Here are 9 point defects in crystals that contain tin with their maximum gap near the Fermi level, change in volume per atom and distance to the site's neighbours. The values come from r2SCAN calculations run in the unnamed plane-wave code.

```
crystal	crystal structure	defect	max. gap near the Fermi level (eV)	change in volume (%)	mean distance to neighbours (Å)
ZnSnO3	R-3	7.14% Ta	2.246	0.6	2.007
Ba2SnO4	I4/mmm	Se-doped, cell of 35 atoms	2.812	5.7	2.492
Zn2GeSnAs4	I-4	In-doped, cell of 40 atoms	0.492	-0.2	2.612
Si2Ge3Sn	I-4m2	As-doped, +1% biaxial strain in the (001) plane, cell of 30 atoms	0.355	0.0	2.566
SnS2	Fd-3m	Pd-doped, cell of 24 atoms	1.181	-1.9	2.412
MnSnO3	R-3	Nb-doped, cell of 40 atoms	1.032	-0.1	2.062
Si5Ge4Sn	Imm2	S-doped, cell of 50 atoms	0.256	0.3	2.529
Cu2ZnSnS4	I-4	Sc-doped, cell of 32 atoms	0.698	-0.2	2.450
ZnSnP2	I-42d	Se-doped, cell of 40 atoms	0.948	0.0	2.556
```

The distance to the site's neighbours runs from 2.007 Å for ZnSnO3 with 7.14% Ta up to 2.612 Å for In-doped Zn2GeSnAs4. On the whole, distance to the site's neighbours goes down as maximum gap near the Fermi level goes up: where the maximum gap near the Fermi level is larger, the distance to the site's neighbours tends to be smaller. Compare Se-doped Ba2SnO4 and Nb-doped MnSnO3: Se-doped Ba2SnO4 has a maximum gap near the Fermi level of 2.812 eV and Nb-doped MnSnO3 one of 1.032 eV, so Se-doped Ba2SnO4 has the larger maximum gap near the Fermi level. Its distance to the site's neighbours is larger, though: 2.492 Å for Se-doped Ba2SnO4, 2.062 Å for Nb-doped MnSnO3. Mean distance to the site's neighbours: 2.187 Å for the 3 crystals that contain oxygen, 2.521 Å for all others.